Below are 6 crystals that contain tin. Their formation energy and maximum zone-centre phonon frequency without LO shift come from calculations with PBEsol, run in VASP 6.6.1. The mean atomic mass is not a calculated result. It follows directly from the formula of each crystal.

| crystal | structure | mean atomic mass (u) | formation energy (eV/atom) | max. phonon at Γ, no LO shift (cm⁻¹) |
|---|---|---|---|---|
| Ca2TiSnO6 | P4mm | 34.3 | −2.715 | 798 |
| SrAg2Sn2 | I4/mmm | 108.2 | −0.398 | 174 |
| AuRhSn2 | P-3m1 | 134.3 | −0.370 | 211 |
| Na2SnPb | P6_3/mmc | 93.0 | −0.125 | 174 |
| In2AuSn2 | Fmm2 | 132.8 | −0.054 | 118 |
| ZnAg2Sn | Heusler | 100.0 | 0.087 | 119 |

ZnAg2Sn has the highest formation energy in the table, 0.087 eV/atom. At the other end, Ca2TiSnO6 has the lowest formation energy, −2.715 eV/atom. Sorting the rows by formation energy reveals a pattern. Crystals whose formation energy is higher tend to have a maximum zone-centre phonon frequency without LO shift that is lower, though not in every case. AuRhSn2 and SrAg2Sn2 go against this tendency. AuRhSn2 has the higher formation energy of the two (−0.370 eV/atom and −0.398 eV/atom), but its maximum zone-centre phonon frequency without LO shift of 211 cm⁻¹ is higher than that of SrAg2Sn2, which is 174 cm⁻¹.